Computed maximum zone-centre phonon frequency without LO shift, mean nearest-neighbour distance and minimum optical phonon frequency in crystals that contain selenium

For 12 crystals that contain selenium, the maximum zone-centre phonon frequency without LO shift, mean nearest-neighbour distance and minimum optical phonon frequency were calculated with MACE-MPA-0, using MACE. The values are collected below.

\begin{tabular}{lrrr}
\hline
crystal & max. phonon at Γ, no LO shift (cm⁻¹) & mean nearest-neighbour distance (Å) & min. optical phonon at Γ (cm⁻¹) \\
\hline
Cs2Mg3SeN2 (P6/mmm) & 832 & 2.5713 & -175 \\
Zn2PbSe3 (Immm) & 149 & 2.6835 & -114 \\
Zn4CdTe4Se (R-3m) & 132 & 2.8482 & -45 \\
Ge5Se2S3 (Imm2) & 218 & 2.6108 & -43 \\
SnPb2TeSe2 (Immm) & 121 & 3.0988 & -36 \\
CdPbTeSe (P3m1) & 140 & 2.8668 & 16 \\
Cd6SeS5 (P3m1) & 272 & 2.5860 & 23 \\
Cd4Te3Se (P3m1) & 170 & 2.8110 & 23 \\
YTlSeS (R3m) & 220 & 2.9104 & 42 \\
MgSeO (R3) & 486 & 1.9716 & 47 \\
HfVSe4 (Pc) & 202 & 2.5855 & 49 \\
HfTiSe4 (Pc) & 193 & 2.6003 & 52 \\
\hline
\end{tabular}

Crystals with a higher maximum zone-centre phonon frequency without LO shift mostly have a smaller mean nearest-neighbour distance, though not in every case. One case against the tendency: YTlSeS has a maximum zone-centre phonon frequency without LO shift of 220 cm⁻¹ and Zn2PbSe3 one of 149 cm⁻¹, but the mean nearest-neighbour distance of YTlSeS (2.9104 Å) is larger than that of Zn2PbSe3 (2.6835 Å). No crystal here has a mean nearest-neighbour distance above that of SnPb2TeSe2, which is 3.0988 Å, and none has one below that of MgSeO, which is 1.9716 Å. Imaginary phonon frequencies are listed here with a minus sign. So a negative number in the table means the structure cannot be stable in this form. Whether every crystal listed here can actually be made is not something these calculations tell us. Some are known only on paper.